Here we look at 9 crystals that contain cobalt. Their elastic constant C13 and bulk modulus were calculated in UPET 0.3.1 with PET-OMat-S, and the table below shows the results.

```
crystal,C13 (GPa),bulk modulus (GPa)
Mg2Co (CdI2 type),21.87,55.24
Al3CoAu (P3m1),75.90,122.78
ThCoPb (P-62m),85.44,103.36
Co3Si2SeS (R3m),87.07,136.52
Mn2GaCoN (P4/mmm),102.63,178.32
Fe2CoNi2Pt3 (R3m),121.51,202.06
Ta3NbCo8 (R3m),126.20,212.34
Co5Ni4 (I4/mmm),142.42,181.28
TaAlCoNi (P4mm),144.23,187.08
```

As for the elastic constant C13, the two ends of the range are marked by TaAlCoNi with 144.23 GPa and by Mg2Co with 21.87 GPa. If you plot the elastic constant C13 against the bulk modulus, most points follow a rising trend, so a higher bulk modulus usually means a higher elastic constant C13. You can see an exception in Fe2CoNi2Pt3 and Co5Ni4: Fe2CoNi2Pt3 has the higher bulk modulus of the two, 202.06 GPa compared with 181.28 GPa, and still its elastic constant C13 (121.51 GPa) is lower than that of Co5Ni4 (142.42 GPa). For the 3 crystals in the table that contain nickel, the elastic constant C13 averages 136.05 GPa. The other crystals have a mean elastic constant C13 of 83.19 GPa.